The transverse speed of sound, Poisson's ratio, longitudinal speed of sound and elastic constant C44 of crystals of three elements

In the following table you will find 13 crystals of three elements together with their transverse speed of sound, Poisson's ratio, longitudinal speed of sound and elastic constant C44. All of these numbers were calculated with revPBE in GPAW.

| crystal | structure | transverse speed of sound (km/s) | Poisson's ratio | longitudinal speed of sound (km/s) | C44 (GPa) |
|---|---|---|---|---|---|
| RbPbI3 | cubic perovskite | 1.2 | 0.304 | 2.24 | 3 |
| CsPbI3 | cubic perovskite | 1.2 | 0.293 | 2.18 | 4 |
| Al2SbAs | P3m1 | 2.9 | 0.251 | 5.03 | 27 |
| InAlSb2 | P-4m2 | 2.2 | 0.256 | 3.91 | 30 |
| GaAlAs2 | P3m1 | 3.0 | 0.243 | 5.16 | 32 |
| Mg4GeSn | P4/mmm | 3.1 | 0.214 | 5.08 | 33 |
| YPtBi | half-Heusler | 1.9 | 0.295 | 3.59 | 40 |
| YNiBi | half-Heusler | 2.4 | 0.243 | 4.04 | 40 |
| LiZnAs | half-Heusler | 2.9 | 0.200 | 4.78 | 41 |
| Al2SbAs | P-4m2 | 3.0 | 0.247 | 5.09 | 42 |
| LiZnP | half-Heusler | 3.7 | 0.184 | 5.98 | 51 |
| GaBP2 | P3m1 | 4.5 | 0.203 | 7.42 | 62 |
| VAlFe2 | Heusler | 4.5 | 0.235 | 7.66 | 135 |

- As a tendency, the elastic constant C44 and the transverse speed of sound rise together in this table.
- YPtBi and Al2SbAs (P3m1) go against this: with 40 GPa against 27 GPa, YPtBi has the higher elastic constant C44, while its transverse speed of sound (1.9 km/s) is lower than that of Al2SbAs (P3m1) (2.9 km/s).
- I find the highest elastic constant C44 for VAlFe2, 135 GPa, and the lowest for RbPbI3, 3 GPa.